## Tabulated volume per atom and density for crystals of space group I4/mmm

In the table that follows, 18 crystals of space group I4/mmm are listed together with their volume per atom and density, as calculated with LDA in VASP 6.6.1. Unlike the other quantities, the mean atomic mass follows from the formula and is not a calculated result.

| crystal | volume per atom (Å³) | mean atomic mass (u) | density (g/cm³) |
|---|---|---|---|
| Sc | 24.32 | 45 | 3.07 |
| YbC2 | 12.88 | 66 | 8.47 |
| Be3Pd | 9.46 | 33 | 5.86 |
| YOs2Si2 | 16.17 | 105 | 10.79 |
| Rb | 76.80 | 85 | 1.85 |
| Na | 33.26 | 23 | 1.15 |
| BaF3 | 14.02 | 49 | 5.75 |
| SrAl4 | 21.16 | 39 | 3.07 |
| Be3Ru | 9.05 | 32 | 5.88 |
| BAs | 16.12 | 43 | 4.42 |
| Ga3Sb | 20.06 | 83 | 6.85 |
| PbC2 | 17.65 | 77 | 7.25 |
| In | 24.62 | 115 | 7.74 |
| Cd3Pd | 17.33 | 111 | 10.63 |
| YNi2P2 | 13.32 | 54 | 6.69 |
| Li3TaO4 | 8.48 | 33 | 6.50 |
| Al2Ru | 13.41 | 52 | 6.40 |
| LaNi2Ge2 | 16.45 | 80 | 8.11 |

As a rule, though not without exceptions, the crystals with the higher mean atomic masses are also those with the higher densities. The tendency does not hold for Rb and Li3TaO4. Here Rb has the higher mean atomic mass (85 u, against 33 u for Li3TaO4), but its density, 1.85 g/cm³, is lower than the 6.50 g/cm³ found for Li3TaO4. The lower density of Rb, whose atoms are the heavier, is explained by the volume per atom. For Rb it amounts to 76.80 Å³, whereas for Li3TaO4 it is 8.48 Å³. At one end of the range lies YOs2Si2, with a density of 10.79 g/cm³, and at the other end lies Na, with a density of 1.15 g/cm³.

LDA usually gives volumes slightly smaller than measured, and hence densities slightly too high.